# Calculated band gap and volume per atom of crystals of space group R3m

Below are 14 crystals of space group R3m with their band gap and volume per atom. All values are calculated, with WC in SIESTA 5.4.2.

<table>
<tr><th>crystal</th><th>band gap (eV)</th><th>volume per atom (Å³)</th></tr>
<tr><td>Zn2Cd3Te5</td><td>0.75</td><td>32.1</td></tr>
<tr><td>GaIn3P4</td><td>0.47</td><td>24.5</td></tr>
<tr><td>ZnCd4Te4Se</td><td>0.47</td><td>31.4</td></tr>
<tr><td>AlIn3As4</td><td>0.00</td><td>27.2</td></tr>
<tr><td>ZnSnTeC</td><td>0.00</td><td>21.8</td></tr>
<tr><td>ZrGe2N4</td><td>0.71</td><td>11.6</td></tr>
<tr><td>KClO3</td><td>4.51</td><td>15.8</td></tr>
<tr><td>TaSiGeC</td><td>0.00</td><td>16.6</td></tr>
<tr><td>ZrTiSiN</td><td>0.00</td><td>13.9</td></tr>
<tr><td>Zn5Se4S</td><td>1.43</td><td>21.7</td></tr>
<tr><td>In4SbP2N</td><td>0.00</td><td>25.3</td></tr>
<tr><td>Ga2In3As3P2</td><td>0.00</td><td>25.4</td></tr>
<tr><td>Be3Hg2SeS4</td><td>0.00</td><td>18.8</td></tr>
<tr><td>GaIn6SbAs6</td><td>0.00</td><td>28.8</td></tr>
</table>

Of the crystals listed, Zn2Cd3Te5 has the largest volume per atom (32.1 Å³) and ZrGe2N4 the smallest volume per atom (11.6 Å³). Sorting the crystals by band gap does not bring their volume per atom into any recognisable order. The 3 crystals that contain tellurium have a mean volume per atom of 28.4 Å³, the others one of 20.9 Å³.